Values: volume per atom and formation energy of 18 crystals that contain tin, obtained from rev-vdW-DF2 calculations run in VASP 6.6.1. The mean atomic mass follows directly from the formula.

```
crystal              volume per atom (Å³)  mean atomic mass (u)  formation energy (eV/atom)
MgZnSn2H6 (Amm2)                    18.05                  33.3                       0.268
Zr2Si3Sn2C3 (R3m)                   16.38                  54.0                       0.184
NiSnP2Se6 (C2)                      24.15                  71.3                      -0.144
SnS (zinc blende)                   34.00                  75.4                      -0.241
Cu2SnPbS5 (P3m1)                    19.41                  68.1                      -0.292
Mo2Sn2Se7S (P3m1)                   22.79                  84.5                      -0.313
PtSnSe4 (P2/c)                      24.02                 104.9                      -0.382
WSn3SeS7 (P3m1)                     22.22                  70.3                      -0.448
WSnS4 (P-6m2)                       20.06                  71.8                      -0.488
PbSnS2 (P4mm)                       25.43                  97.5                      -0.489
TiTa2Sn2Se10 (P3m1)                 23.56                  95.8                      -0.636
TiSnSe4 (P2/m)                      24.16                  80.4                      -0.687
Ge3SnI8 (P3m1)                      36.86                 112.6                      -0.687
ZnSnO2 (Pmm2)                       16.93                  54.0                      -1.282
SnO (Cmce)                          17.98                  67.4                      -1.333
ZnGa2SnO6 (P-6m2)                   11.79                  42.0                      -1.515
MgCdSnO3 (P4mm)                     16.16                  50.6                      -1.527
HfSnO4 (P-4m2)                      11.40                  60.2                      -2.722
```

Crystals with a higher mean atomic mass mostly have a larger volume per atom as well. The trend fails for HfSnO4 against MgZnSn2H6. With the higher mean atomic mass (60.2 u against 33.3 u), HfSnO4 has the smaller volume per atom (11.40 Å³ against 18.05 Å³). The volume per atom ranges from 11.40 Å³ for HfSnO4 to 36.86 Å³ for Ge3SnI8. For the 5 crystals that contain oxygen, the volume per atom averages 14.85 Å³. For the others it averages 23.93 Å³.